Calculations with PET-OMAD-S+D3(BJ) in UPET 0.3.1 gave the mean nearest-neighbour distance, layer spacing and energy above the bulk of the 9 sheets that contain tungsten listed here.

```
crystal        form  mean nearest-neighbour distance (Å)  layer spacing (Å)  energy above the bulk (J/m²)
Cu2WS4     3 layers                                 2.24              4.799                         0.619
WMoO4      2 layers                                 2.01              5.054                         0.611
WMo2S6     3 layers                                 2.38              5.821                         0.932
WMoS4      2 layers                                 2.38              5.879                         0.936
W2SeS3     5 layers                                 2.41              5.967                         0.958
WMoSe2S2   2 layers                                 2.42              6.000                         0.916
WMo2Se4S2  2 layers                                 2.45              6.091                         0.895
WMoTe2S2   3 layers                                 2.49              6.219                         1.173
W2TeS3     2 layers                                 2.44              6.257                         0.959
```

The table showed a tendency for crystals of larger layer spacing to have a larger mean nearest-neighbour distance. An exception was WMoO4: its layer spacing of 5.054 Å was larger than the 4.799 Å of Cu2WS4, yet its mean nearest-neighbour distance, 2.01 Å, was smaller than that of Cu2WS4, 2.24 Å. No crystal in the table exceeded W2TeS3 in layer spacing, which came to 6.257 Å, and none fell below Cu2WS4, at 4.799 Å.